For 7 crystals of four elements, the minimum direct gaps were calculated with TPSS using VASP 6.6.1, and the results are collected in the table below. The crystal structures used in these calculations had previously been relaxed with HSE06. Whereas the other quantities were calculated, the mean atomic mass is fixed by the chemical formula.

| crystal | structure | minimum direct gap (eV) | mean atomic mass (u) |
|---|---|---|---|
| ZnHg2PbTe4 | R3m | 0.33 | 148 |
| ZnHg2PbSe4 | R3m | 0.26 | 124 |
| ZnHg2PbS4 | R3m | 0.60 | 100 |
| CdCu2SiTe4 | I-42m | 0.54 | 97 |
| Ba2HfTiO6 | P4/mmm | 2.09 | 60 |
| ZrHf2TiO8 | C2/m | 2.69 | 52 |
| AlBPN | P3m1 | 1.41 | 21 |

In most cases, a higher mean atomic mass is accompanied by a smaller minimum direct gap. ZnHg2PbTe4 departs from this tendency: its mean atomic mass is higher than that of ZnHg2PbSe4 (148 u against 124 u), yet its minimum direct gap is larger (0.33 eV against 0.26 eV). The 3 crystals that contain lead have a mean minimum direct gap of 0.40 eV, against 1.68 eV for the remaining crystals. In the sequence ZnHg2PbS4 0.60 eV, ZnHg2PbSe4 0.26 eV, ZnHg2PbTe4 0.33 eV, where only one element changes down a group, the minimum direct gap rises at some steps and falls at others. The minimum direct gap ranges from 0.26 eV for ZnHg2PbSe4 to 2.69 eV for ZrHf2TiO8.